Crystals that contain oxygen compared by maximum zone-centre phonon frequency without LO shift, Poisson's ratio, minimum optical phonon frequency and minimum direct gap

The table below gathers 11 crystals that contain oxygen and gives their maximum zone-centre phonon frequency without LO shift, Poisson's ratio, minimum optical phonon frequency and minimum direct gap, all calculated with PBEsol in VASP.

```
crystal	max. phonon at Γ, no LO shift (cm⁻¹)	Poisson's ratio	min. optical phonon at Γ (cm⁻¹)	minimum direct gap (eV)
ZrHf2O6 (C222)	951	0.43	27.91	4.7
TiSnO3 (cubic perovskite)	499	0.29	-187.39	1.0
LuScSi2O7 (C2)	1097	0.31	123.23	4.9
NbAsO4 (Cmmm)	689	0.29	-260.34	0.6
Si3GeO8 (Cmmm)	900	0.22	200.38	3.9
AlGaCu2O4 (P-3m1)	775	0.32	60.94	2.1
CsNaNb2O6 (P4/mmm)	796	0.26	-256.27	1.5
Si3GeO8 (Pmmm)	913	0.23	192.47	3.9
HgPbO2 (R-3m)	621	0.42	42.88	1.6
Cs2Rb2Br2O (I4/mmm)	232	0.32	-26.88	0.3
Li2GaInO4 (P2/m)	551	0.27	38.56	2.8
```

Knowing the minimum optical phonon frequency of a crystal here says little about its Poisson's ratio, as the two do not follow each other in any clear way. A mean Poisson's ratio of 0.25 for the 3 crystals that contain silicon stands against 0.33 for all the others. The Poisson's ratio spans a range from 0.22 for Si3GeO8 (Cmmm) up to 0.43 for ZrHf2O6. A negative number in this table of phonon frequencies does not describe a real vibration at all. It stands for an imaginary frequency, and it shows that the structure is not stable in this arrangement.